The following table contains calculated values of the volumes per atom for 7 crystals of space group Im-3m. The calculations were carried out in VASP with PBEsol. The mean atomic mass in the table is not a result of the calculations but follows from the formula.

```
crystal,volume per atom (Å³),mean atomic mass (u)
C,7.15,12.01
CF4,8.74,17.60
BaSr3Ti4O12,12.02,39.18
Si4B,13.51,24.63
MnGa4,16.75,66.77
Mo3Sb7,21.72,114.02
Si,24.96,28.09
```

For most entries, a larger volume per atom is accompanied by a higher mean atomic mass. An exception is found in Si and MnGa4: Si has the larger volume per atom of the two (24.96 Å³ against 16.75 Å³), yet its mean atomic mass is lower than that of MnGa4 (28.09 u against 66.77 u). In this set, the volume per atom is largest for Si and smallest for C, with values of 24.96 Å³ and 7.15 Å³.